Calculated elastic constant C44, lattice parameter a, shear modulus and elastic constant C11, crystals with the fluorite structure

Here we collect elastic constant C44, lattice parameter a, shear modulus and elastic constant C11 of 11 crystals with the fluorite structure, each value calculated with SevenNet-l3i5 using SevenNet.

```
crystal  C44 (GPa)   a (Å)  shear modulus (GPa)  C11 (GPa)
ZrO2          60.9  5.1491                   93      459.4
HfO2          68.2  5.0758                  111      542.7
ErH2          61.2  5.1303                   44      129.8
NiSi2         23.0  5.4353                   17      169.8
CoSi2         54.3  5.3665                   33      202.6
TiO2          19.7  4.8383                   64      541.0
LuH2          56.1  5.0229                   38      105.7
CrH2          65.4  4.1072                   69      315.9
CeO2          46.9  5.4645                   66      318.5
SnO2           3.5  5.1431                   43      448.6
LaH2          25.3  5.6549                   14       71.6
```

Among these crystals, HfO2 shows the highest shear modulus (111 GPa), while LaH2 shows the lowest (14 GPa). We see a general tendency for a higher shear modulus to go with a higher elastic constant C11. Compare ErH2 with CoSi2: the shear modulus of ErH2 is higher (44 GPa against 33 GPa), and still its elastic constant C11 is lower, at 129.8 GPa against 202.6 GPa. The comparison of LuH2 with NiSi2 yields a further exception. Here LuH2 shows the higher shear modulus, 38 GPa against 17 GPa for NiSi2, and still its elastic constant C11 is lower, namely 105.7 GPa rather than 169.8 GPa. We follow one element down its group while the rest stays fixed: TiO2 64 GPa, ZrO2 93 GPa, HfO2 111 GPa. The shear modulus grows at every step. The 5 crystals that contain oxygen have a mean shear modulus of 75 GPa. The others average 36 GPa.